Elastic constant C12, band gap and density for a set of crystals that contain arsenic

The table below lists the elastic constant C12, band gap and density of 8 crystals that contain arsenic, calculated with PBE in VASP.

| crystal | structure | C12 (GPa) | band gap (eV) | density (g/cm³) |
|---|---|---|---|---|
| Li2NbAsO6 | R3 | 108 | 2.82 | 4.317 |
| Zr2Co2SbAs | R3m | 89 | 1.06 | 7.745 |
| AlSnAsSe | P4/mmm | 54 | 0.00 | 5.401 |
| Al2BAs3 | P3m1 | 41 | 0.31 | 3.929 |
| Al3Ga2SbAs4 | R3m | 39 | 0.00 | 4.275 |
| In2SbAs | P3m1 | 31 | 0.00 | 5.358 |
| In3As2P | I-4m2 | 23 | 0.00 | 5.093 |
| GaAs | P4/mmm | 15 | 0.00 | 5.916 |

Crystals with a larger band gap tend to have a higher elastic constant C12 as well, although the relation is not strict. The tendency does not hold for Al2BAs3 and AlSnAsSe. The band gap is 0.31 eV for Al2BAs3 and 0.00 eV for AlSnAsSe, but the elastic constant C12 of Al2BAs3, 41 GPa, is lower than the 54 GPa of AlSnAsSe.